I calculated the formation energy, volume per atom and net spin moment per atom of 15 crystals of three elements with PBE in VASP 6.6.1, and the table below lists the results. The mean atomic mass is fixed by the formula, so it is not part of the calculated results.

| crystal | mean atomic mass (u) | formation energy (eV/atom) | volume per atom (Å³) | net moment per atom (μB) |
|---|---|---|---|---|
| LaMn9Si2 (I4_1/amd) | 57 | -0.10 | 13.05 | 0.80 |
| ZrMnFe (Cm) | 67 | -0.21 | 14.32 | 0.00 |
| Cr9FeSi6 (I4/m) | 43 | -0.17 | 12.14 | 0.65 |
| Ni7Cu19Ag2 (P4/mmm) | 65 | 0.05 | 12.04 | 0.00 |
| Zn2Co3C (P4_332) | 53 | 0.02 | 10.40 | 0.25 |
| Co2Ni3Cu (Cm) | 60 | 0.04 | 11.07 | 0.87 |
| Fe9PdPt2 (P4/mmm) | 83 | -0.03 | 12.98 | 2.11 |
| Ti2Mn3Si3 (Ima2) | 43 | -0.52 | 13.07 | 0.18 |
| La2Ga9Ni3 (Cmcm) | 77 | -0.49 | 17.30 | 0.00 |
| ScAl9Co3 (R32) | 36 | -0.44 | 15.70 | 0.00 |
| Mn3Tc4B3 (Cmc2_1) | 59 | -0.25 | 10.90 | 0.00 |
| Y4Fe9Si5 (R3m) | 55 | -0.49 | 14.71 | 0.21 |
| Mn2Ni3Pt3 (P6_3/mmc) | 109 | -0.21 | 13.44 | 1.20 |
| MnRe11C4 (Amm2) | 134 | 0.18 | 12.21 | 0.00 |
| FeRu2Si (Heusler) | 72 | -0.35 | 12.86 | 0.97 |

The volume per atom runs from 10.40 Å³ for Zn2Co3C up to 17.30 Å³ for La2Ga9Ni3. I see a tendency for the volume per atom to be smaller where the formation energy is higher. I note Fe9PdPt2 as an exception. Against Mn3Tc4B3, it has the higher formation energy (-0.03 eV/atom against -0.25 eV/atom), while its volume per atom is larger (12.98 Å³ against 10.90 Å³). There is one more case of this kind. Although the formation energy of ScAl9Co3 (-0.44 eV/atom) is higher than that of Ti2Mn3Si3 (-0.52 eV/atom), the volume per atom of ScAl9Co3 is larger, 15.70 Å³ compared with 13.07 Å³ for Ti2Mn3Si3.